**Effective electron mass and band gap of crystals that contain zinc**

Below are 9 crystals that contain zinc. The effective electron mass and band gap in the table come from LDA (VWN) calculations run in FLEUR MaX-R8.1. All geometries come from an earlier relaxation with PBEsol. The mean atomic mass column needs no calculation, since it is fixed by the formula.

```
crystal	structure	electron mass (mₑ)	band gap (eV)	mean atomic mass (u)
Zn2TeSe	P3m1	0.1	0.4	84
ZnCd2S3	P3m1	0.1	1.0	64
MgZnSe2	P3m1	0.1	1.5	62
MgZnSe2	R3m	0.1	1.4	62
Zn5HgS6	P3m1	0.1	0.8	60
ZnCd2F6	P-3m1	0.4	2.7	45
ZnGa4CdO8	F-43m	0.2	2.0	42
ZnF2	rutile	0.4	3.4	34
Mg3ZnO4	Pm-3m	0.3	2.3	25
```

There is a tendency for the effective electron mass to be larger where the band gap is larger.

Keep in mind that LDA (VWN) usually gives band gaps smaller than the measured values.